## Crystals of four elements compared by formation energy and mean nearest-neighbour distance

None of the values in this table are measured. The formation energy and mean nearest-neighbour distance of these 13 crystals of four elements come from PBE calculations carried out in CP2K.

| crystal | formation energy (eV/atom) | mean nearest-neighbour distance (Å) |
|---|---|---|
| Cs4SnPCl3 (P-6m2) | -1.23 | 3.35 |
| Ti3TaAl6Ni2 (P2/m) | -0.43 | 2.58 |
| Al8Sb4As3P (I-4m2) | -0.32 | 2.54 |
| Ti3V3GaGe (R3) | -0.27 | 2.53 |
| Zn3Cd2TeS4 (R3m) | -0.66 | 2.45 |
| Zn2Cd2TeS3 (Pm) | -0.62 | 2.45 |
| Y2ScInN4 (Pmmm) | -1.26 | 2.36 |
| Ba3ZrSn2O9 (P-3m1) | -2.49 | 2.28 |
| Ba2TaBiO6 (R-3) | -2.57 | 2.19 |
| ZrNb2Pb3O9 (Pm) | -2.13 | 2.17 |
| CsLiWO4 (I-4) | -2.34 | 2.02 |
| KLiTa2O6 (R3) | -2.72 | 2.02 |
| SiGeSO3 (P1) | -1.65 | 1.75 |

Of all the crystals listed, Cs4SnPCl3 has the largest mean nearest-neighbour distance (3.35 Å) and SiGeSO3 the smallest (1.75 Å). You will see that mean nearest-neighbour distance and formation energy tend to rise together: where the mean nearest-neighbour distance is larger, the formation energy is mostly higher as well. The tendency does not hold everywhere. Take Ba2TaBiO6 and SiGeSO3: Ba2TaBiO6 has the larger mean nearest-neighbour distance, 2.19 Å against 1.75 Å, but its formation energy of -2.57 eV/atom is lower than the -1.65 eV/atom of SiGeSO3.